So far, 10 crystals that contain tin have been calculated with PBEsol+D3 in GPAW 26.7.0, and their densities of states near the Fermi level are listed in the table. As input, the calculations used structures previously relaxed with r2SCAN. The mean atomic mass is not a calculated result but follows from the formula.

```
crystal	structure	DOS within 0.2 eV of the Fermi level (states/eV per atom)	mean atomic mass (u)
Si2GeSnC2	Imm2	0.26	45.3
Na6CdSn2	C2/m	0.15	54.2
AlCu2Sn3	Fmm2	0.38	85.0
BeSn2PbAs4	I-4	0.49	94.2
CuAg5Sn2	Pmm2	0.28	105.0
In4Ag5Sn	Cm	0.34	111.7
SiSn2Pb	R3m	0.12	118.2
AuSn4	Ccce	0.44	134.4
CuAu2Sn	Heusler	0.27	144.0
Au5Sn	R32	0.28	183.9
```

As far as this table goes, knowing the mean atomic mass says little about the density of states near the Fermi level. At 0.49 states/eV per atom, the density of states near the Fermi level of BeSn2PbAs4 is the highest in the set, while SiSn2Pb comes lowest with 0.12 states/eV per atom.